The table lists the band gap, formation energy and volume per atom of 7 crystals of space group R3m, as calculated with TM in VASP. The mean atomic mass is not a calculated result but follows from the formula.

```
crystal  band gap (eV)  formation energy (eV/atom)  volume per atom (Å³)  mean atomic mass (u)
Al2O3            4.234                      -3.032                 9.071                  20.4
Ti7VC4           0.000                      -0.690                12.912                  36.2
Ti7NbC4          0.000                      -0.708                13.305                  39.7
Al2AsP           1.359                      -0.459                21.398                  40.0
Ti7TaC4          0.000                      -0.716                13.267                  47.0
In2O3            0.551                      -1.636                13.593                  55.5
Ga2AsP           1.320                      -0.331                21.200                  61.3
```

Al2AsP has the largest volume per atom of the table, 21.398 Å³, and Al2O3 the smallest, 9.071 Å³. Where the mean atomic mass is higher, the volume per atom is usually larger too. In2O3 does not follow this tendency. Compared with Al2AsP, it has the higher mean atomic mass (55.5 u against 40.0 u), but the smaller volume per atom (13.593 Å³ against 21.398 Å³). For Ti7VC4 12.912 Å³, Ti7NbC4 13.305 Å³, Ti7TaC4 13.267 Å³, differing only in one element taken down a group, no consistent direction of the volume per atom is found. A similar mean atomic mass does not imply a similar volume per atom: Ti7NbC4 and Al2AsP have 39.7 u and 40.0 u but 13.305 Å³ and 21.398 Å³.